Crystals that contain titanium and their calculated maximum zone-centre phonon frequency without LO shift, mean nearest-neighbour distance and density

For 8 crystals that contain titanium, we calculated the maximum zone-centre phonon frequency without LO shift, mean nearest-neighbour distance and density with SevenNet-0, using SevenNet 0.13.0, and collect the results in the following table. Unlike the other columns, the mean atomic mass does not come from the calculations but simply from the formula.

| crystal | mean atomic mass (u) | max. phonon at Γ, no LO shift (cm⁻¹) | mean nearest-neighbour distance (Å) | density (g/cm³) |
|---|---|---|---|---|
| TiMnCo4Pb2 (P4/nmm) | 94.1 | 202 | 2.65 | 10.7 |
| Ti2MnOs (Heusler) | 85.2 | 238 | 2.64 | 10.0 |
| Hf2TiO6 (Immm) | 55.6 | 658 | 2.13 | 8.9 |
| TiAl2Ir (I-4m2) | 73.5 | 293 | 2.76 | 8.2 |
| PbTiO3 (Amm2) | 60.6 | 576 | 1.99 | 7.7 |
| TiTaSn2O6 (Fm-3m) | 56.2 | 814 | 2.17 | 7.2 |
| La2ScTiO6 (R-3) | 46.7 | 585 | 2.11 | 6.0 |
| CaTiTeO2 (P3m1) | 49.5 | 529 | 2.23 | 4.9 |

At the two ends of the range in mean nearest-neighbour distance are TiAl2Ir, with 2.76 Å, and PbTiO3, with 1.99 Å. Looking down the table, one sees that the mean nearest-neighbour distance mostly runs opposite to the maximum zone-centre phonon frequency without LO shift: crystals with a higher maximum zone-centre phonon frequency without LO shift usually have a smaller mean nearest-neighbour distance. A comparison of TiTaSn2O6 with PbTiO3 runs against this tendency: TiTaSn2O6 has a higher maximum zone-centre phonon frequency without LO shift (814 cm⁻¹ against 576 cm⁻¹), and yet its mean nearest-neighbour distance, 2.17 Å, is larger than the 1.99 Å of PbTiO3.